For 9 sheets that contain selenium we have calculated the electron affinity and band gap with LDA, using PySCF, and the results are collected in the following table. Before these calculations were made, the structures were relaxed with rev-vdW-DF2, a different method.

| crystal | form | electron affinity (eV) | band gap (eV) |
|---|---|---|---|
| PtSn3Se8 | 2 layers | 5.2 | 0.83 |
| Ge2Sb2Se5 | single layer | 4.8 | 0.57 |
| Sb4Te3Se3 | single layer | 4.6 | 0.48 |
| GeSnSeS | 2 layers | 4.3 | 0.82 |
| MoSe2 | 2 layers | 4.1 | 1.16 |
| GeSe | 4 layers | 3.9 | 0.78 |
| PbSe | 2 layers | 3.8 | 0.96 |
| SnSe | single layer | 3.8 | 0.88 |
| WSe2 | parallel, Se over Se | 3.6 | 1.47 |

The electron affinity spans a range from 3.6 eV for WSe2 up to 5.2 eV for PtSn3Se8. Crystals with a larger electron affinity tend to have a smaller band gap, though the rule is not without exceptions. The tendency does not hold for PtSn3Se8 and Sb4Te3Se3. Here the crystal with the larger electron affinity, PtSn3Se8 (5.2 eV against 4.6 eV), has the larger band gap: 0.83 eV against 0.48 eV. The same kind of exception appears when MoSe2 is set beside SnSe. Here MoSe2 has the larger electron affinity (4.1 eV, compared with 3.8 eV), and yet its band gap is larger (1.16 eV, compared with 0.88 eV).